# Table of band gap and volume per atom for crystals of space group P-3m1 that contain fluorine

The table holds calculated band gap and volume per atom. It covers 10 crystals of space group P-3m1 that contain fluorine. The calculations used PBEsol in Quantum ESPRESSO. Mean atomic mass comes from the chemical formula alone, not from the calculations.

| crystal | mean atomic mass (u) | band gap (eV) | volume per atom (Å³) |
|---|---|---|---|
| Sc3C2F | 29.65 | 0.336 | 12.838 |
| Li2AgF3 | 29.79 | 2.032 | 9.878 |
| K2AgF3 | 40.51 | 1.997 | 17.053 |
| Rb2ZrF6 | 41.79 | 6.974 | 17.238 |
| Cs2TiF6 | 47.52 | 5.048 | 18.186 |
| Ba2CaF6 | 47.64 | 6.422 | 17.349 |
| Cu2AgF3 | 48.66 | 0.000 | 11.898 |
| Cs2ZrF6 | 52.34 | 7.060 | 19.310 |
| Cs2HfF6 | 62.03 | 7.435 | 19.217 |
| In2AgF3 | 65.75 | 0.341 | 17.133 |

As a rule, the volume per atom is larger where the band gap is larger. The rule is not strict. An exception: Li2AgF3 has a larger band gap than Sc3C2F (2.032 eV against 0.336 eV). Its volume per atom is smaller all the same (9.878 Å³ against 12.838 Å³). Rb2ZrF6 is also an exception. Its band gap is larger than that of Cs2TiF6, 6.974 eV against 5.048 eV. Yet its volume per atom is smaller: 17.238 Å³ against 18.186 Å³. Cs2ZrF6 has the largest volume per atom in the table, 19.310 Å³. Li2AgF3 has the smallest volume per atom, 9.878 Å³. A close band gap does not imply a close volume per atom. For Li2AgF3 the values are 2.032 eV and 9.878 Å³. For K2AgF3 they are 1.997 eV and 17.053 Å³. Split the table. The 3 crystals that contain caesium average 18.904 Å³ in volume per atom. The others average 14.770 Å³.